Computed lattice parameter a, minimum optical phonon frequency, maximum zone-centre phonon frequency without LO shift and Fermi velocity: crystals of the CdI2 type

For 10 crystals of the CdI2 type, lattice parameter a, minimum optical phonon frequency, maximum zone-centre phonon frequency without LO shift and Fermi velocity were calculated with PBE+D3(BJ) in the unnamed code and are tabulated below.

| crystal | a (Å) | min. optical phonon at Γ (cm⁻¹) | max. phonon at Γ, no LO shift (cm⁻¹) | mean Fermi velocity (×10⁵ m/s) |
|---|---|---|---|---|
| NbO2 | 3.0472 | 230 | 564 | 2.36 |
| VS2 | 3.1403 | 257 | 448 | 3.41 |
| NbS2 | 3.3224 | 231 | 406 | 4.78 |
| TaS2 | 3.3297 | 226 | 376 | 5.48 |
| TiSe2 | 3.4815 | 140 | 311 | 4.18 |
| NbSe2 | 3.4254 | 151 | 310 | 5.14 |
| SiTe2 | 3.7445 | 84 | 300 | 5.44 |
| VTe2 | 3.5762 | 109 | 291 | 3.46 |
| TiTe2 | 3.6979 | 102 | 282 | 4.55 |
| HfTe2 | 3.8875 | 103 | 185 | 5.09 |

- Broadly, a crystal with a higher maximum zone-centre phonon frequency without LO shift has a smaller lattice parameter a.
- One case against the tendency is TiSe2 versus NbSe2: maximum zone-centre phonon frequency without LO shift 311 cm⁻¹ against 310 cm⁻¹, but lattice parameter a 3.4815 Å against 3.4254 Å, so the lattice parameter a of TiSe2 is larger.
- Averaged over the 4 crystals that contain tellurium, the lattice parameter a is 3.7265 Å. For the rest it is 3.2911 Å.
- Down the group, the lattice parameter a rises at each step: NbO2 3.0472 Å, NbS2 3.3224 Å, NbSe2 3.4254 Å.
- The largest lattice parameter a belongs to HfTe2 (3.8875 Å), the smallest to NbO2 (3.0472 Å).